# Computed outward shift of the neighbours, maximum shift of a host atom and density of states near the Fermi level for point defects in crystals that contain silicon

For 6 point defects in crystals that contain silicon I ran rev-vdW-DF2 calculations in CP2K to get the outward shift of the neighbours, maximum shift of a host atom and density of states near the Fermi level. The values are in the table.

<table>
<tr><th>crystal</th><th>crystal structure</th><th>defect</th><th>mean outward shift of neighbours (Å)</th><th>max. shift of a host atom (Å)</th><th>DOS within 0.4 eV of the Fermi level (states/eV per atom)</th></tr>
<tr><td>Si2Ge5C</td><td>P3m1</td><td>Ge vacancy (site 3 of 5), cell of 31 atoms</td><td>0.26</td><td>0.5</td><td>0.18</td></tr>
<tr><td>NbW2Si5Ge</td><td>Cm</td><td>Si vacancy (site 5 of 5), cell of 26 atoms</td><td>-0.03</td><td>0.1</td><td>0.36</td></tr>
<tr><td>SiGeSn2</td><td>P3m1</td><td>Si-on-Sn antisite (next to 3 Ge and 1 Si), cell of 32 atoms</td><td>-0.18</td><td>0.2</td><td>0.16</td></tr>
<tr><td>W4Si5Ge3</td><td>Amm2</td><td>Si-on-W antisite (next to 2 Ge and 8 Si), cell of 24 atoms</td><td>0.03</td><td>0.2</td><td>0.29</td></tr>
<tr><td>PdPtSi2</td><td>P2_1/m</td><td>Pd vacancy, cell of 31 atoms</td><td>-0.10</td><td>0.3</td><td>0.26</td></tr>
<tr><td>Si5Ge2SnC4</td><td>Cm</td><td>Ge vacancy (next to 4 Si), cell of 23 atoms</td><td>-0.28</td><td>0.8</td><td>0.14</td></tr>
</table>

I get the lowest density of states near the Fermi level for the Ge vacancy in Si5Ge2SnC4 (0.14 states/eV per atom) and the highest density of states near the Fermi level for the Si vacancy in NbW2Si5Ge (0.36 states/eV per atom). I see a tendency for the maximum shift of a host atom to be smaller where the density of states near the Fermi level is higher. The Pd vacancy in PdPtSi2 and the Si-on-Sn antisite in SiGeSn2 do not fit the trend: density of states near the Fermi level 0.26 states/eV per atom against 0.16 states/eV per atom, yet maximum shift of a host atom 0.3 Å against 0.2 Å, so the maximum shift of a host atom of the Pd vacancy in PdPtSi2 is larger.